We calculate the density of states near the Fermi level, maximum zone-centre phonon frequency without LO shift, minimum optical phonon frequency and lattice parameter c of 15 crystals of the WC type. We use PBEsol and run the calculations in SIESTA. The table below shows the results.

| crystal | DOS within 0.2 eV of the Fermi level (states/eV per atom) | max. phonon at Γ, no LO shift (cm⁻¹) | min. optical phonon at Γ (cm⁻¹) | c (Å) |
|---|---|---|---|---|
| WP | 0.4 | 403.1 | 401 | 3.1999 |
| TaP | 0.1 | 367.1 | 343 | 3.3171 |
| WSi | 0.3 | 410.0 | 327 | 3.5161 |
| HfS | 0.1 | 324.6 | 310 | 3.4098 |
| HfSe | 0.1 | 215.3 | 214 | 3.6325 |
| AlCu | 0.2 | 335.1 | 183 | 4.0626 |
| HfTe | 0.1 | 183.2 | 180 | 3.8749 |
| LiPb | 0.4 | 362.4 | 179 | 4.6490 |
| MgZn | 0.3 | 302.0 | 162 | 4.5113 |
| AlAg | 0.2 | 274.7 | 136 | 4.4045 |
| InPd | 0.4 | 197.6 | 118 | 4.1905 |
| CdPd | 0.4 | 205.7 | 100 | 4.4183 |
| MgPb | 0.5 | 195.3 | 85 | 5.1531 |
| InAg | 0.3 | 167.6 | 78 | 4.6132 |
| AgSn | 0.3 | 150.9 | 73 | 4.5866 |

As a rule, a higher minimum optical phonon frequency comes with a smaller lattice parameter c. The rule is a tendency, not a law. CdPd has a minimum optical phonon frequency of 100 cm⁻¹ and a lattice parameter c of 4.4183 Å. LiPb has a higher minimum optical phonon frequency, 179 cm⁻¹. Its lattice parameter c, 4.6490 Å, is nonetheless larger. This pair goes against the trend. Follow one element down its group: HfS 3.4098 Å, HfSe 3.6325 Å, HfTe 3.8749 Å. The lattice parameter c rises at each step.